**A table of electron affinity, minimum direct gap and surface energy relative to the bulk and H2 for films with (100) faces that contain tin**

The table below lists the electron affinity, minimum direct gap and surface energy relative to the bulk and H2 of 7 films with (100) faces that contain tin, all calculated with PBE in GPAW 26.7.0.

| crystal | crystal structure | film | electron affinity (eV) | minimum direct gap (eV) | surface energy against bulk and H2 (J/m²) |
|---|---|---|---|---|---|
| Ge5Sn(100) | C2/m | 12.5 Å, H-capped | 4.1 | 0.229 | 0.4 |
| Ge3Sn2(100) | C2/m | 12.5 Å, H-capped | 4.3 | 0.231 | 0.4 |
| SiSn(100) | Pmma | 4.3 Å, H-capped | 3.9 | 0.298 | 0.3 |
| Si3Sn(100) | Pmma | 8.0 Å, H-capped | 3.9 | 0.715 | 0.1 |
| Si2Sn(100) | I-4m2 | 8.3 Å, H-capped | 3.7 | 0.820 | 0.2 |
| Ge3Sn(100) | Pmn2_1 | 8.4 Å, H-capped | 3.6 | 1.179 | 0.4 |
| Si3GeSn2(100) | Imm2 | 4.2 Å, H-capped | 3.5 | 1.297 | 0.2 |

A larger minimum direct gap mostly comes with a smaller electron affinity in this table, though not in every case. Exceptions exist. For Ge3Sn2(100), the minimum direct gap is 0.231 eV and the electron affinity 4.3 eV, for Ge5Sn(100) they are 0.229 eV and 4.1 eV, so the minimum direct gap of Ge3Sn2(100) is larger while its electron affinity is larger. The table spans minimum direct gap values from 0.229 eV for Ge5Sn(100) up to 1.297 eV for Si3GeSn2(100).